**The outward shift of the neighbours, defect formation energy and maximum gap near the Fermi level of point defects in crystals that contain thorium**

Using the unnamed code with r2SCAN, the outward shift of the neighbours, defect formation energy and maximum gap near the Fermi level were calculated for each of 8 point defects in crystals that contain thorium, and the table records the results.

| crystal | crystal structure | defect | mean outward shift of neighbours (Å) | defect formation energy (eV) | max. gap near the Fermi level (eV) |
|---|---|---|---|---|---|
| ThSeO | P4/nmm | O vacancy, cell of 23 atoms | 0.0 | 6.4 | 0.8 |
| ThSO | P4/nmm | O vacancy, cell of 23 atoms | 0.0 | 6.3 | 1.2 |
| Th2SeN2 | I4/mmm | Se vacancy, cell of 24 atoms | 0.0 | 4.8 | 1.5 |
| ThCl4 | I4_1/amd | Th vacancy, cell of 29 atoms | 0.3 | 1.1 | 2.0 |
| ThRbCuS3 | Cmcm | Cu vacancy, cell of 35 atoms | 0.2 | 1.5 | 2.5 |
| ThSiO4 | I4_1/amd | O vacancy, cell of 35 atoms | -0.2 | 6.3 | 3.2 |
| ThCs2Cl6 | P-3m1 | Cs vacancy, cell of 26 atoms | 0.1 | 6.3 | 5.2 |
| ThNa2F6 | P-62m | Na vacancy, cell of 26 atoms | -0.1 | 7.2 | 7.3 |

Crystals with a larger outward shift of the neighbours mostly had a lower defect formation energy, though the tendency was not strict. This did not hold for the O vacancy in ThSeO and the O vacancy in ThSiO4. Although the outward shift of the neighbours was larger for the O vacancy in ThSeO (0.0 Å) than for the O vacancy in ThSiO4 (-0.2 Å), the defect formation energy of the O vacancy in ThSeO (6.4 eV) was higher than that of the O vacancy in ThSiO4 (6.3 eV). The 3 crystals that contain oxygen had a mean outward shift of the neighbours of -0.1 Å, against 0.1 Å for the rest. We treated the defects as neutral and referred their energies to the pure elements as the source and sink of atoms.